Calculations with PBEsol in VASP provided the effective electron mass, minimum direct gap and volume per atom of the 7 crystals that contain tantalum collected in the following table.

```
crystal	structure	electron mass (mₑ)	minimum direct gap (eV)	volume per atom (Å³)
KLiTaNbSe6	R3	0.445	0.55	23.75
RbLaTa2O7	P4/mmm	0.502	2.29	15.25
Ta2CdO6	C2/m	0.887	3.75	13.34
LuScTaNbO8	P2	2.622	3.70	11.94
MgTaNbO6	P4_2nm	1.682	2.55	11.37
LiTaO2	P6_3/mmc	1.408	1.92	9.43
TaNbAl2O8	C2	3.064	2.89	9.40
```

In general, the effective electron mass tends to be smaller where the volume per atom is larger. A counterexample is provided by LuScTaNbO8 and LiTaO2. With a volume per atom of 11.94 Å³, LuScTaNbO8 exceeds the 9.43 Å³ of LiTaO2 in this respect, yet its effective electron mass is larger: 2.622 mₑ, as opposed to 1.408 mₑ for LiTaO2. The values of the volume per atom span the interval between 9.40 Å³, found for TaNbAl2O8, and 23.75 Å³, found for KLiTaNbSe6.